The following mean nearest-neighbour distance and static permittivity values were obtained from VASP 6.6.1 calculations with PBEsol. The set comprised 6 crystals of three elements.

```
crystal           mean nearest-neighbour distance (Å)  static relative permittivity
Ca2BrCl3 (P-6m2)                                 2.66                          8.73
Mg5CdS6 (P31m)                                   2.45                          7.09
Ce3HfO8 (Pm-3m)                                  2.25                         34.94
Hf3SnO8 (P-43m)                                  2.05                         33.62
Sc3GaO6 (R3)                                     2.01                         19.39
TiGeO4 (P2_1/c)                                  1.90                        197.96
```

A larger mean nearest-neighbour distance mostly went together with a lower static permittivity. The trend did not hold for Ce3HfO8 compared with Sc3GaO6. Although Ce3HfO8 had the larger mean nearest-neighbour distance (2.25 Å versus 2.01 Å), its static permittivity (34.94) was higher than that of Sc3GaO6 (19.39). Of all entries, Ca2BrCl3 had the largest mean nearest-neighbour distance (2.66 Å) and TiGeO4 the smallest (1.90 Å).